Crystals that contain zinc compared by band gap, density and volume per atom

We calculate the band gap, density and volume per atom of 11 crystals that contain zinc. We use PBE+D3(BJ) and run the calculations in GPAW 26.7.0. The table below shows the results. We list the mean atomic mass for comparison. It comes from the formula, not from the calculations.

<table>
<tr><th>crystal</th><th>band gap (eV)</th><th>mean atomic mass (u)</th><th>density (g/cm³)</th><th>volume per atom (Å³)</th></tr>
<tr><td>ZnHgAsI (P3m1)</td><td>0.000</td><td>117</td><td>6.63</td><td>29.3</td></tr>
<tr><td>ZnCl2 (Ibam)</td><td>4.132</td><td>45</td><td>2.91</td><td>25.9</td></tr>
<tr><td>Zn2TeSe (P3m1)</td><td>0.566</td><td>84</td><td>5.54</td><td>25.3</td></tr>
<tr><td>Zn2PI (R3m)</td><td>0.862</td><td>72</td><td>4.77</td><td>25.1</td></tr>
<tr><td>KZn2 (cubic Laves)</td><td>0.000</td><td>57</td><td>4.09</td><td>23.0</td></tr>
<tr><td>ZnSe (P6_3mc)</td><td>1.347</td><td>72</td><td>5.30</td><td>22.6</td></tr>
<tr><td>MgZnCl4 (P2/m)</td><td>4.372</td><td>39</td><td>2.98</td><td>21.5</td></tr>
<tr><td>ZnCdAsPS6 (P1)</td><td>1.687</td><td>48</td><td>3.77</td><td>21.0</td></tr>
<tr><td>Zn2In2S5 (P-3m1)</td><td>0.178</td><td>58</td><td>4.99</td><td>19.3</td></tr>
<tr><td>Ca2ZnN2 (I4/mmm)</td><td>0.696</td><td>35</td><td>3.66</td><td>15.8</td></tr>
<tr><td>ZnSiN2 (P3m1)</td><td>0.734</td><td>30</td><td>4.79</td><td>10.5</td></tr>
</table>

The table shows a trend. The volume per atom is usually larger in crystals whose mean atomic mass is higher. ZnCl2 has a mean atomic mass of 45 u and a volume per atom of 25.9 Å³. ZnSe has a higher mean atomic mass, 72 u. Its volume per atom, 22.6 Å³, is nonetheless smaller. This pair goes against the trend. ZnSiN2 shows the smallest volume per atom, 10.5 Å³. ZnHgAsI shows the largest, 29.3 Å³.

As a rule, PBE+D3(BJ) underestimates band gaps compared with measurement.